## Density and formation energy for a set of crystals of space group Cmmm

The table lists density and formation energy for 15 crystals of space group Cmmm, calculated with PBEsol in VASP. The mean atomic mass is taken from the formula, not computed.

| crystal | mean atomic mass (u) | density (g/cm³) | formation energy (eV/atom) |
|---|---|---|---|
| CoMo7 | 91.32 | 10.24 | 0.0949 |
| WMo3 | 117.92 | 12.67 | 0.0021 |
| Na4Au3 | 97.55 | 8.08 | -0.1827 |
| Cd6Te5Se | 115.95 | 7.31 | -0.2777 |
| CoPb3S4 | 101.10 | 7.61 | -0.2792 |
| Ba2Pd5Pt5 | 148.51 | 13.15 | -0.4158 |
| Al5CoNi4 | 42.86 | 6.11 | -0.6646 |
| SrLi2TaNbSe7 | 77.35 | 5.74 | -0.8845 |
| Zr2NbRuN4 | 54.06 | 8.17 | -1.0908 |
| BiPO4 | 50.66 | 7.28 | -1.4075 |
| GaCuF4 | 34.88 | 4.70 | -1.9762 |
| TaPO4 | 45.99 | 8.07 | -2.1100 |
| MgCuF4 | 27.31 | 4.09 | -2.4948 |
| ZrHf2GeO8 | 54.07 | 7.68 | -3.0846 |
| ZrHf3O8 | 62.89 | 9.84 | -3.5945 |

The density is highest for Ba2Pd5Pt5 (13.15 g/cm³) and lowest for MgCuF4 (4.09 g/cm³). Crystals with a higher mean atomic mass tend to have a higher density. The tendency fails for Cd6Te5Se compared with Zr2NbRuN4. Its mean atomic mass is higher (115.95 u against 54.06 u), but its density is lower (7.31 g/cm³ against 8.17 g/cm³). Density is mean atomic mass divided by volume per atom. For Cd6Te5Se the heavier atoms are outweighed by a larger volume, 26.33 Å³ compared with 10.98 Å³ for Zr2NbRuN4, so Cd6Te5Se is less dense. Likewise, SrLi2TaNbSe7 has a higher mean atomic mass than TaPO4 (77.35 u vs. 45.99 u), while its density is lower (5.74 g/cm³ vs. 8.07 g/cm³). Although its atoms are heavier, SrLi2TaNbSe7 is less dense than TaPO4. The reason is the volume per atom, 22.39 Å³ for SrLi2TaNbSe7 against 9.46 Å³ for TaPO4, since density is mean atomic mass over volume per atom. With almost equal mean atomic masses, 117.92 u for WMo3 and 115.95 u for Cd6Te5Se, the two crystals still differ clearly in density: 12.67 g/cm³ against 7.31 g/cm³.